Listed below are 9 crystals with the rock-salt structure together with their elastic constant C11, Poisson's ratio and lattice parameter a. These values were obtained from calculations with PET-MAD-S 1.6 performed in UPET.

| crystal | C11 (GPa) | Poisson's ratio | a (Å) |
|---|---|---|---|
| HfC | 494.11 | 0.183 | 4.6415 |
| SiC | 444.01 | 0.126 | 4.0341 |
| ScC | 311.32 | 0.295 | 4.6828 |
| LiBr | 49.34 | 0.225 | 5.4694 |
| LiH | 76.86 | 0.087 | 4.0017 |
| LaP | 182.77 | 0.243 | 6.0260 |
| LaSb | 116.02 | 0.237 | 6.5480 |
| SnSb | 131.80 | 0.260 | 6.1230 |
| SnC | 265.00 | 0.211 | 4.7450 |

Crystals with a larger lattice parameter a generally also had a higher Poisson's ratio. This did not hold for LaSb and ScC. The lattice parameter a of LaSb, 6.5480 Å, exceeded that of ScC, 4.6828 Å, but the Poisson's ratio of LaSb was lower, at 0.237 against 0.295.